The table lists the formation energy, volume per atom and density of 7 crystals that contain tellurium, calculated with rev-vdW-DF2 in VASP.

```
crystal     structure  formation energy (eV/atom)  volume per atom (Å³)  density (g/cm³)
Sn6Te5Se         Amm2                     -0.3044                  31.0            6.378
Cu2HgSnTe4      I-42m                     -0.1028                  30.6            6.495
GaInTe2          I4cm                     -0.2937                  30.1            6.066
Zr2WSnTe8        P3m1                     -0.3886                  29.1            7.164
MoTe2          P2_1/m                     -0.2423                  25.5            7.626
Ti4Te5Se3        P3m1                     -0.7666                  25.3            5.828
TiPbTeO2         Pmm2                     -1.6027                  20.7            6.662
```

Within this set of crystals, the formation energy cannot be inferred from the density, since no clear connection between the two is present. Of all entries, MoTe2 has the highest density, at 7.626 g/cm³, and Ti4Te5Se3 the lowest, at 5.828 g/cm³.